### Comparing minimum direct gaps among crystals of three elements

The table below lists the calculated minimum direct gaps of 17 crystals of three elements, obtained with WC in FLEUR. All calculations start from structures that had already been relaxed with r2SCAN. Note on the columns: the mean atomic mass is derived from the formula, not from the calculations.

| crystal | structure | minimum direct gap (eV) | mean atomic mass (u) |
|---|---|---|---|
| SnPb3Te4 | Cmmm | 0.360 | 156 |
| ScNiBi | half-Heusler | 0.960 | 104 |
| SrCaTe2 | P4/mmm | 1.584 | 96 |
| BaClF | P4/nmm | 5.291 | 64 |
| CaHfO3 | cubic perovskite | 3.851 | 53 |
| MgCd2O3 | P-3m1 | 0.612 | 50 |
| Sc2CdS4 | spinel | 0.840 | 47 |
| ScInN2 | R3m | 1.265 | 47 |
| BaTiO3 | P4mm | 2.288 | 47 |
| Zn3CdO4 | Cm | 0.264 | 47 |
| Ga2CdO4 | spinel | 1.773 | 45 |
| AlAgO2 | R-3m | 2.831 | 42 |
| CaZn3O4 | R-3m | 1.634 | 38 |
| Na2Zn2O3 | P2_1/c | 1.093 | 32 |
| MgZnO2 | R3m | 1.631 | 30 |
| NaCuO2 | Cmcm | 0.811 | 30 |
| Mg5CdO6 | P4/mmm | 2.946 | 27 |

The largest minimum direct gap in the table belongs to BaClF (5.291 eV), and the smallest to Zn3CdO4 (0.264 eV). The minimum direct gap does not follow the mean atomic mass in any clear way across this set.